The table below lists the maximum gap near the Fermi level and outward shift of the neighbours of 10 point defects in crystals that contain indium, as calculated with r2SCAN in VASP.

| crystal | crystal structure | defect | max. gap near the Fermi level (eV) | mean outward shift of neighbours (Å) |
|---|---|---|---|---|
| ScGa2InO6 | R3 | Ga vacancy (site 2 of 2), cell of 39 atoms | 2.8 | 0.21 |
| ScInN2 | Amm2 | Sc vacancy (site 2 of 3), cell of 23 atoms | 1.1 | 0.14 |
| ScAl2InN4 | P3m1 | Sc vacancy, cell of 31 atoms | 0.9 | 0.13 |
| GaInO3 | R32 | In-on-Ga antisite, cell of 40 atoms | 2.4 | 0.12 |
| AlGa2InO6 | R3 | Ga-on-Al antisite, cell of 40 atoms | 3.3 | 0.06 |
| AlGa2InSb4 | R3m | Al-on-Ga antisite (site 1 of 2), cell of 32 atoms | 0.3 | 0.01 |
| InAlSb2 | P3m1 | Al-on-Sb antisite (next to 1 Al and 3 In), cell of 36 atoms | 0.6 | -0.12 |
| AlIn4As5 | Cm | As vacancy (site 1 of 5), cell of 29 atoms | 0.6 | -0.19 |
| Al2InSb3 | Cm | In vacancy (site 2 of 2), cell of 23 atoms | 0.9 | -0.23 |
| GaInAs2 | R3m | Ga vacancy, cell of 27 atoms | 0.3 | -0.59 |

The largest outward shift of the neighbours in the table belongs to the Ga vacancy in ScGa2InO6 (0.21 Å), the smallest to the Ga vacancy in GaInAs2 (-0.59 Å). A tendency can be seen for the outward shift of the neighbours to be larger in those crystals whose maximum gap near the Fermi level is larger. An exception is the Ga-on-Al antisite in AlGa2InO6 compared with the Sc vacancy in ScInN2: its maximum gap near the Fermi level is larger, 3.3 eV against 1.1 eV, yet its outward shift of the neighbours, 0.06 Å, is smaller than the 0.14 Å of the Sc vacancy in ScInN2. The In vacancy in Al2InSb3 is a further exception when compared with the Al-on-Ga antisite in AlGa2InSb4. Its maximum gap near the Fermi level is larger (0.9 eV, compared with 0.3 eV for the Al-on-Ga antisite in AlGa2InSb4), whereas its outward shift of the neighbours is smaller (-0.23 Å, compared with 0.01 Å). A mean outward shift of the neighbours of 0.16 Å is found for the 3 entries that contain scandium, compared with -0.13 Å for the rest of the table.